**Overview of work function and mean nearest-neighbour distance in sheets that contain tellurium**

Here you will find 8 sheets that contain tellurium together with their work function and mean nearest-neighbour distance. Every value comes from a PBE+D3(BJ) calculation run in VASP.

```
crystal,form,work function (eV),mean nearest-neighbour distance (Å)
NbTeSe,2 layers,4.97,2.6588
HfTe3,single layer,4.64,2.8862
WMoTe2S2,2 layers,4.76,2.5295
ZrHfTeSe3,2 layers,5.04,2.6997
ZrTe2,single layer,4.85,2.8979
SiTe2,"turned 180°, Te over Si",4.70,2.7083
ZrHfTe2Se2,2 layers,4.90,2.7383
LaTe3,single layer,4.94,3.1707
```

Among the crystals in the table, LaTe3 has the largest mean nearest-neighbour distance at 3.1707 Å, and WMoTe2S2 has the smallest at 2.5295 Å. For these crystals, work function and mean nearest-neighbour distance vary largely independently of each other.